Density, basal-plane phonon-limited resistivity at 300 K and volume per atom across a set of crystals that contain nitrogen

Below, density, basal-plane phonon-limited resistivity at 300 K and volume per atom for 7 crystals that contain nitrogen. All of it was calculated in the unnamed plane-wave code at the PBEsol level.

| crystal | structure | density (g/cm³) | basal-plane phonon-limited resistivity at 300 K (μΩ cm) | volume per atom (Å³) |
|---|---|---|---|---|
| TiW2N3 | P-6m2 | 12.86 | 29.14 | 9.85 |
| ZrTi3N4 | P4/mmm | 6.02 | 20.56 | 10.03 |
| ScHfN2 | P4/nmm | 9.29 | 10.80 | 11.24 |
| Hf2TaN3 | P-6m2 | 14.20 | 29.18 | 11.30 |
| ZrHf3N4 | P-6m2 | 12.31 | 26.66 | 11.51 |
| Zr4CN3 | P4/mmm | 7.23 | 14.53 | 12.03 |
| Nb2W2CN | P4mm | 12.81 | 19.14 | 12.52 |

The highest basal-plane phonon-limited resistivity at 300 K belongs to Hf2TaN3, at 29.18 μΩ cm, and the lowest basal-plane phonon-limited resistivity at 300 K to ScHfN2, at 10.80 μΩ cm. On the whole, the crystals with a higher density are also the ones with a higher basal-plane phonon-limited resistivity at 300 K. The trend fails for ScHfN2 and ZrTi3N4. ScHfN2 leads in density, 9.29 g/cm³ to 6.02 g/cm³, and yet its basal-plane phonon-limited resistivity at 300 K of 10.80 μΩ cm is lower than the 20.56 μΩ cm of ZrTi3N4. TiW2N3 and Nb2W2CN match in density, 12.86 g/cm³ to 12.81 g/cm³, yet differ clearly in basal-plane phonon-limited resistivity at 300 K, 29.14 μΩ cm to 19.14 μΩ cm.